Results for point defects in crystals that contain aluminium: defect formation energy, outward shift of the neighbours and maximum shift of a host atom

The table below lists the defect formation energy, outward shift of the neighbours and maximum shift of a host atom of 12 point defects in crystals that contain aluminium, which I calculated with MACE-MPA-0 in MACE 0.3.16.

<table>
<tr><th>crystal</th><th>crystal structure</th><th>defect</th><th>defect formation energy (eV)</th><th>mean outward shift of neighbours (Å)</th><th>max. shift of a host atom (Å)</th></tr>
<tr><td>LiAlO2</td><td>R-3m</td><td>O vacancy, cell of 27 atoms</td><td>8.035</td><td>0.017</td><td>0.103</td></tr>
<tr><td>AlGa3InN5</td><td>Cm</td><td>Ga vacancy (site 3 of 3), cell of 29 atoms</td><td>6.592</td><td>0.209</td><td>0.227</td></tr>
<tr><td>ScAl3N4</td><td>Pmm2</td><td>N vacancy (next to 2 Al and 2 Sc), cell of 31 atoms</td><td>4.085</td><td>-0.026</td><td>0.070</td></tr>
<tr><td>Al2CuIr</td><td>Cmme</td><td>Cu-on-Ir antisite, cell of 32 atoms</td><td>2.027</td><td>0.000</td><td>0.065</td></tr>
<tr><td>AlInP2</td><td>R3m</td><td>P vacancy (next to 1 Al and 3 In), cell of 27 atoms</td><td>1.866</td><td>-0.323</td><td>0.483</td></tr>
<tr><td>AlGaInSb3</td><td>P3m1</td><td>Al vacancy, cell of 23 atoms</td><td>1.704</td><td>-0.511</td><td>2.084</td></tr>
<tr><td>AlAs</td><td>wurtzite</td><td>Al-on-As antisite, cell of 72 atoms</td><td>1.538</td><td>0.110</td><td>0.111</td></tr>
<tr><td>Al7Cu</td><td>R-3m</td><td>Al vacancy (site 3 of 4), cell of 31 atoms</td><td>0.732</td><td>-0.032</td><td>0.077</td></tr>
<tr><td>Al8Mo3</td><td>C2/m</td><td>Mo vacancy (11-fold site), cell of 32 atoms</td><td>0.545</td><td>-0.019</td><td>0.184</td></tr>
<tr><td>AlGa5As3P3</td><td>Cm</td><td>As-on-P antisite (site 1 of 3), cell of 36 atoms</td><td>0.148</td><td>0.071</td><td>0.084</td></tr>
<tr><td>LiAlCo4Se8</td><td>F-43m</td><td>Li-on-Co antisite, cell of 28 atoms</td><td>-0.432</td><td>0.174</td><td>0.277</td></tr>
<tr><td>AlGa2InO6</td><td>Cm</td><td>Al-on-Ga antisite (4-fold site), cell of 30 atoms</td><td>-2.503</td><td>-0.075</td><td>0.088</td></tr>
</table>

I can make out no clear relation between defect formation energy and outward shift of the neighbours in this table. If we sort the table by defect formation energy, the Al-on-Ga antisite in AlGa2InO6 comes at one end with -2.503 eV and the O vacancy in LiAlO2 at the other with 8.035 eV.

Every defect considered is neutral, and I measure its energy against the pure elements as the source and sink of atoms.